MACE calculations with MACE-MPA-0 provided the elastic constant C11, formation energy, elastic constant C33 and elastic constant C12 of the 10 crystals of space group I4/mmm that contain oxygen in the table.

```
crystal    C11 (GPa)  formation energy (eV/atom)  C33 (GPa)  C12 (GPa)
Sr8Sb4H2O       74.5                     -1.2348       88.7         20
Ca8Sb4H2O       87.4                     -1.2604       95.4         28
Ca5S4O         106.1                     -2.2427      129.3         39
Cd4Bi2O         78.3                     -0.2072      105.0         51
Gd2AsO2        146.8                     -2.7221      132.9         69
Sr3Rh2O7       196.3                     -1.9294      219.1         81
Ba3Sc2O6       138.0                     -3.1691      158.2         90
Al2TeO2        148.2                     -1.8637       72.2        121
Zr3Hf2O10      354.7                     -3.5341      536.2        268
Zr2Hf3O10      365.1                     -3.5753      550.5        270
```

Crystals with a higher formation energy generally have a lower elastic constant C33. Contrary to this tendency, the elastic constant C33 of Cd4Bi2O (105.0 GPa) is higher than that of Al2TeO2 (72.2 GPa), even though the formation energy of Cd4Bi2O (-0.2072 eV/atom) is higher than that of Al2TeO2 (-1.8637 eV/atom).

Another exception concerns Sr3Rh2O7 and Gd2AsO2. The formation energy of Sr3Rh2O7, -1.9294 eV/atom, is higher than that of Gd2AsO2, -2.7221 eV/atom, yet the elastic constant C33 of Sr3Rh2O7, 219.1 GPa, is higher than that of Gd2AsO2, 132.9 GPa. The highest and lowest values of the formation energy are those of Cd4Bi2O (-0.2072 eV/atom) and Zr2Hf3O10 (-3.5753 eV/atom).